Crystals of space group P-3m1 and their formation energy, shear modulus, maximum zone-centre phonon frequency without LO shift and Debye temperature

The following table gives the formation energy, shear modulus, maximum zone-centre phonon frequency without LO shift and Debye temperature of 7 crystals of space group P-3m1, as calculated with PET-OMat-S in UPET.

| crystal | formation energy (eV/atom) | shear modulus (GPa) | max. phonon at Γ, no LO shift (cm⁻¹) | elastic Debye temperature (K) |
|---|---|---|---|---|
| MnCrSe2 | −0.3421 | 27.3 | 213 | 267.3 |
| Ta4V6GaSi | −0.2551 | 70.4 | 404 | 352.0 |
| Al6Co3AgIr2 | −0.5777 | 55.5 | 335 | 357.4 |
| Ge3C | 0.5214 | 44.4 | 834 | 364.1 |
| NbCrRu4N6 | 0.2016 | 70.9 | 584 | 442.0 |
| Zr2WN3 | −1.1780 | 98.1 | 547 | 467.4 |
| W3Mo5N8 | −0.4204 | 205.5 | 617 | 641.1 |

A tendency was apparent for the Debye temperature to be higher in crystals whose shear modulus was higher. A comparison of Ta4V6GaSi and Ge3C gave a contrary result: Ta4V6GaSi had a higher shear modulus (70.4 GPa, against 44.4 GPa for Ge3C), but its Debye temperature was lower (352.0 K, against 364.1 K). The Debye temperature was highest for W3Mo5N8, at 641.1 K, and lowest for MnCrSe2, at 267.3 K.